The density of states near the Fermi level, distance to the site's neighbours and substitution energy of point defects in crystals that contain cobalt

For 18 point defects in crystals that contain cobalt, the density of states near the Fermi level, distance to the site's neighbours and substitution energy were calculated with PBEsol in the unnamed code. The values are collected in the following table.

| crystal | crystal structure | defect | DOS within 0.4 eV of the Fermi level (states/eV per atom) | mean distance to neighbours (Å) | substitution energy (eV) |
|---|---|---|---|---|---|
| CoNi3Si4 | Pm | Al-doped, cell of 32 atoms | 0.294 | 2.457 | 0.3 |
| AlCo2Si2 | P-3m1 | Ni-doped, cell of 45 atoms | 0.306 | 2.473 | 0.0 |
| CoNiSi2 | Pmc2_1 | Sn-doped, cell of 32 atoms | 0.336 | 2.554 | 1.5 |
| Co2CuBiO4 | C2/m | Mn-doped, cell of 32 atoms | 0.349 | 2.010 | -0.4 |
| Al2CoAg | P4/mmm | Sn-doped, cell of 32 atoms | 0.377 | 2.574 | 1.3 |
| CoSi2 | fluorite | Fe-doped, cell of 48 atoms | 0.388 | 2.278 | 1.2 |
| TiCo2NiSi5 | Imm2 | Zr-doped, cell of 36 atoms | 0.390 | 2.645 | 0.6 |
| CoCuSn4 | P4/mmm | Mn-doped, cell of 24 atoms | 0.504 | 2.707 | 0.3 |
| CoSn2 | I4/mcm | Al-doped, cell of 24 atoms | 0.549 | 3.074 | -0.3 |
| Al4CoNi3 | Im-3m | B-doped, cell of 32 atoms | 0.556 | 2.303 | 2.1 |
| Ga4FeCo3 | P4/mmm | Si-doped, cell of 32 atoms | 0.654 | 2.404 | -0.8 |
| TaAlCoRu | P4mm | Ni-doped, cell of 32 atoms | 0.662 | 2.784 | 0.7 |
| CoTe2 | Pnnm | Cd-doped, cell of 24 atoms | 0.680 | 2.830 | 1.2 |
| Ti4Co7Ge6 | Im-3m | Ga-doped, cell of 34 atoms | 0.706 | 2.406 | 0.2 |
| Co | fcc | In-doped, cell of 27 atoms | 1.070 | 2.565 | 0.7 |
| FeCo3 | P-6m2 | Pt-doped, cell of 36 atoms | 1.160 | 2.525 | -0.5 |
| HfCo2 | cubic Laves | Ni-doped, cell of 24 atoms | 1.234 | 2.407 | -0.1 |
| CoRh | Amm2 | Mn-doped, −1.2% biaxial strain in the (10-10) plane, cell of 32 atoms | 1.296 | 2.586 | 0.0 |

Of all entries, Mn-doped CoRh shows the highest density of states near the Fermi level and Al-doped CoNi3Si4 the lowest, with values of 1.296 states/eV per atom and 0.294 states/eV per atom. Knowing the density of states near the Fermi level of a crystal in this table gives no clear indication of its substitution energy. The substitution energy of Al-doped CoSn2 is -0.3 eV and that of B-doped Al4CoNi3 is 2.1 eV, a clear difference, even though their density of states near the Fermi level is nearly equal at 0.549 states/eV per atom and 0.556 states/eV per atom. All defects are treated as neutral, with energies given for atoms exchanged with the pure elements.